### Crystals that contain magnesium and their calculated band gap, density and mean nearest-neighbour distance

Calculated values of the band gap, density and mean nearest-neighbour distance for 6 crystals that contain magnesium are summarized below. The calculations used PBE+D3(BJ) as implemented in SIESTA.

```
crystal	structure	band gap (eV)	density (g/cm³)	mean nearest-neighbour distance (Å)
MgZnTe2	P3m1	1.450	4.546	2.7066
MgZnO2	P4/mmm	1.677	5.216	2.1291
MgZnO2	Pmn2_1	1.836	3.993	1.9627
MgSe	zinc blende	2.729	3.232	2.5831
MgH2	rutile	3.659	1.478	1.9097
MgH2O2	P-3m1	4.537	2.474	1.2050
```

In general, the band gap is smaller where the mean nearest-neighbour distance is larger, with some exceptions. MgSe runs against this trend. Its mean nearest-neighbour distance is larger than that of MgZnO2 (P4/mmm) (2.5831 Å against 2.1291 Å), yet its band gap is larger (2.729 eV against 1.677 eV).